**The maximum gap near the Fermi level and defect formation energy of point defects in crystals that contain niobium, as calculated**

The table lists maximum gap near the Fermi level and defect formation energy for 8 point defects in crystals that contain niobium. I calculated every value with r2SCAN, running the unnamed code.

| crystal | crystal structure | defect | max. gap near the Fermi level (eV) | defect formation energy (eV) |
|---|---|---|---|---|
| NbSbO4 | Pna2_1 | Nb interstitial, cell of 49 atoms | 0.8 | 1.309 |
| Y2TaNbO8 | C2 | Nb-on-Y antisite (site 1 of 2), cell of 24 atoms | 2.8 | 5.412 |
| LiNbO2 | P6_3/mmc | O interstitial, cell of 33 atoms | 1.4 | 1.403 |
| NbVO5 | Cm | O vacancy (next to 1 Nb and 2 V), cell of 27 atoms | 1.6 | 2.362 |
| YNbO4 | P2/c | Y vacancy, cell of 23 atoms | 2.5 | 15.441 |
| TaNbWSe4S2 | – | S vacancy (next to 2 Ta and 1 W), sheet, cell of 26 atoms | 1.0 | 3.424 |
| TaNbAl2O8 | Cm | O vacancy (site 8 of 8), cell of 35 atoms | 3.0 | 6.812 |
| Lu4NbAlO10 | Cc | O vacancy (site 4 of 10), cell of 31 atoms | 2.4 | 6.491 |

The O vacancy in TaNbAl2O8 has the largest maximum gap near the Fermi level in the table, at 3.0 eV, and the Nb interstitial in NbSbO4 the smallest, at 0.8 eV. There is a tendency for a larger maximum gap near the Fermi level to come with a higher defect formation energy. Against this, the Nb-on-Y antisite in Y2TaNbO8 has a larger maximum gap near the Fermi level than the Y vacancy in YNbO4 (2.8 eV against 2.5 eV), while its defect formation energy is lower: 5.412 eV against 15.441 eV. The defects are neutral, and their energies are for atoms exchanged with the pure elements.